**Crystals of space group I4/mmm: density, volume per atom and density of states near the Fermi level**

The 11 crystals of space group I4/mmm in the table are listed with their density, volume per atom and density of states near the Fermi level. These were obtained from calculations with LDA in GPAW. Mean atomic masses are obtained from the formulas, independently of any calculation.

```
crystal   density (g/cm³)  volume per atom (Å³)  mean atomic mass (u)  DOS within 0.2 eV of the Fermi level (states/eV per atom)
VW2                 16.14                  14.4                 139.5                                                       0.42
CdAg3               10.90                  16.6                 109.0                                                       0.26
NbNi3                9.68                  11.5                  67.2                                                       0.40
TaSi2                9.25                  14.2                  79.0                                                       0.28
LaPd2Ge2             8.93                  18.5                  99.4                                                       0.55
BaRu2As2             7.99                  20.3                  97.9                                                       0.34
CaRu2Ge2             7.45                  17.3                  77.5                                                       0.47
YCo2B2               6.81                  11.1                  45.7                                                       0.32
CaNi2Ge2             6.46                  15.6                  60.5                                                       0.60
SiGe2                5.67                  16.9                  57.8                                                       0.46
BaZn2Si2             5.60                  19.2                  64.9                                                       0.19
```

No clear connection between the density of states near the Fermi level and the density can be seen here. Highest value of density of states near the Fermi level: CaNi2Ge2, 0.60 states/eV per atom. Lowest value: BaZn2Si2, 0.19 states/eV per atom. The 4 crystals that contain germanium have a mean density of states near the Fermi level of 0.52 states/eV per atom. The others have a mean of 0.32 states/eV per atom.